**Computed mean nearest-neighbour distance, formation energy and density for a set of crystals that contain nitrogen**

Listed below are 9 crystals that contain nitrogen with their mean nearest-neighbour distance, formation energy and density, calculated in UPET at the PET-OMAD-S level. The calculations do not determine the mean atomic mass, which the formula gives.

```
crystal           mean nearest-neighbour distance (Å)  formation energy (eV/atom)  density (g/cm³)  mean atomic mass (u)
W2N (I4_1/amd)                                   2.12                      -0.198           17.673                 127.2
HfTaCN (R3m)                                     2.21                      -1.274           14.250                  96.4
Ta5NbN6 (Pmm2)                                   2.21                      -1.357           14.068                  90.1
TaNbN (P31m)                                     2.14                      -1.083           12.116                  96.0
Zr3TiN4 (Imma)                                   2.19                      -1.926            6.973                  47.2
Ga2AsN (R3m)                                     2.09                      -0.117            5.701                  57.1
Sc4Ga3BN8 (Pm)                                   1.88                      -1.104            4.445                  32.0
GaB3P2N2 (Cm)                                    1.68                      -0.242            3.628                  24.0
Ca2MgC3N6 (C2/m)                                 1.51                      -0.860            2.390                  18.7
```

For Ta5NbN6 and Zr3TiN4, the mean nearest-neighbour distance nearly coincides (2.21 Å, 2.19 Å), while the density separates them (14.068 g/cm³, 6.973 g/cm³). Crystals with a larger mean nearest-neighbour distance tend to have a higher density. Compared with W2N, Ta5NbN6 has a larger mean nearest-neighbour distance (2.21 Å against 2.12 Å) but a density that is lower (14.068 g/cm³ against 17.673 g/cm³). This pair runs against the tendency.